Computed distance to the site's neighbours and substitution energy for a set of antimony-doped crystals that contain germanium

We calculated the distance to the site's neighbours and substitution energy of 9 antimony-doped crystals that contain germanium with PBEsol, using GPAW, and the results are collected in the following table.

<table>
<tr><th>crystal</th><th>crystal structure</th><th>defect</th><th>mean distance to neighbours (Å)</th><th>substitution energy (eV)</th></tr>
<tr><td>Si4Ge3C</td><td>Amm2</td><td>Sb-doped, cell of 32 atoms</td><td>2.51</td><td>0.7</td></tr>
<tr><td>SiGe</td><td>zinc blende</td><td>Sb-doped, cell of 32 atoms</td><td>2.58</td><td>0.8</td></tr>
<tr><td>Si2Ge2SnC</td><td>P3m1</td><td>Sb-doped, cell of 24 atoms</td><td>2.61</td><td>1.0</td></tr>
<tr><td>Si3Ge5</td><td>R3m</td><td>Sb-doped, cell of 32 atoms</td><td>2.63</td><td>0.8</td></tr>
<tr><td>Si2Ge5Sn</td><td>P3m1</td><td>Sb-doped, cell of 32 atoms</td><td>2.63</td><td>0.4</td></tr>
<tr><td>Si2Ge9Sn</td><td>P3m1</td><td>Sb-doped, cell of 48 atoms</td><td>2.63</td><td>0.4</td></tr>
<tr><td>Ge3Sn</td><td>R3m</td><td>Sb-doped, +0.5% biaxial strain in the (0001) plane, cell of 28 atoms</td><td>2.70</td><td>0.5</td></tr>
<tr><td>SiGe4Sn3</td><td>P3m1</td><td>Sb-doped, cell of 32 atoms</td><td>2.73</td><td>0.0</td></tr>
<tr><td>RuGe</td><td>P2_13</td><td>Sb-doped, cell of 32 atoms</td><td>2.84</td><td>1.0</td></tr>
</table>

The 5 crystals that contain tin have a mean substitution energy of 0.5 eV, compared with 0.8 eV for the remainder. We find no systematic dependence of the distance to the site's neighbours on the substitution energy among these crystals.